Change in volume per atom and distance to the site's neighbours computed for nitrogen-doped crystals

The following table gives calculated change in volume per atom and distance to the site's neighbours for 12 nitrogen-doped crystals. The calculations used MACE-MPA-0 and were carried out with MACE 0.3.16.

| crystal | crystal structure | defect | change in volume (%) | mean distance to neighbours (Å) |
|---|---|---|---|---|
| TaC | I4/mmm | N-doped, −2% biaxial strain in the (001) plane, cell of 32 atoms | 0.041 | 2.2535 |
| Cd5SeS4 | R3m | N-doped, cell of 30 atoms | -2.511 | 2.2276 |
| In2CO | P3m1 | N-doped, cell of 36 atoms | -0.407 | 2.1917 |
| LiNbO3 | R3c | N-doped, cell of 40 atoms | 0.465 | 2.1841 |
| MgS | P6_3mc | N-doped, cell of 48 atoms | -2.031 | 2.0768 |
| Na6MgO4 | P6_3mc | N-doped, cell of 44 atoms | 0.871 | 2.0681 |
| Si5Ge | P2/m | N-doped, cell of 24 atoms | -4.896 | 2.0664 |
| KTaO3 | cubic perovskite | N-doped, cell of 40 atoms | 0.449 | 1.9859 |
| HfSi4C5 | I-4 | N-doped, cell of 40 atoms | -0.591 | 1.9623 |
| SiC | zinc blende | N-doped, cell of 54 atoms | -0.363 | 1.9427 |
| LiNbMnO4 | P4_322 | N-doped, cell of 28 atoms | -1.699 | 1.8491 |
| TiO2 | P6_222 | N-doped, cell of 27 atoms | -1.846 | 1.8369 |

The change in volume per atom does not follow the distance to the site's neighbours in any evident way within this set. The distance to the site's neighbours ranges from 1.8369 Å for N-doped TiO2 to 2.2535 Å for N-doped TaC.